**Calculated minimum direct gap and mean nearest-neighbour distance of sheets that contain sulfur**

optB88-vdW calculations in SIESTA 5.4.2 give the minimum direct gap and mean nearest-neighbour distance of the 11 sheets that contain sulfur listed here.

```
crystal                   form  minimum direct gap (eV)  mean nearest-neighbour distance (Å)
SnSeS             single layer                     1.28                                2.687
ZrSeS             single layer                     1.24                                2.621
ZrHfSe2S2         single layer                     0.82                                2.596
InS               single layer                     1.70                                2.578
MoTeS             single layer                     1.33                                2.558
HfS2              single layer                     1.98                                2.557
ZrPtSe2S2         single layer                     0.79                                2.516
Pt2SnS6           single layer                     1.94                                2.452
WS2                   2 layers                     1.75                                2.436
GaS        parallel, S over Ga                     1.87                                2.382
AlS               single layer                     2.82                                2.352
```

A larger minimum direct gap tends to go with a smaller mean nearest-neighbour distance. Against this tendency, SnSeS has a larger minimum direct gap than ZrPtSe2S2 (1.28 eV against 0.79 eV) and yet a larger mean nearest-neighbour distance (2.687 Å against 2.516 Å). Likewise, HfS2 combines a larger minimum direct gap than WS2 (1.98 eV against 1.75 eV) with a larger mean nearest-neighbour distance (2.557 Å against 2.436 Å). At 2.687 Å, the mean nearest-neighbour distance of SnSeS is the largest in the table. At 2.352 Å, that of AlS is the smallest.